# Maximum atomic spin moments of crystals that contain vanadium

Here we look at 7 crystals that contain vanadium. Their maximum atomic spin moments were calculated with RPBE, using SIESTA 5.4.2, and are given in the table. For the crystal structures we relied on a previous relaxation done with PBEsol. Unlike the other columns, the mean atomic mass is taken from the formula and not from the calculations.

```
crystal  structure  max. spin moment of an atom (μB)  mean atomic mass (u)
VCo2     CdI2 type                              0.96                 56.27
VNiBiO6         Cc                              0.98                 46.07
VTl2CS       P-6m2                              1.04                100.75
LiV2O4      spinel                              1.33                 24.69
VNiSbO6         Cc                              1.51                 36.38
VNiAsO6         Cc                              1.55                 31.17
VSe           Cmcm                              2.22                 64.96
```

We looked for a link between the maximum atomic spin moment and the mean atomic mass, but in this table there is no clear one.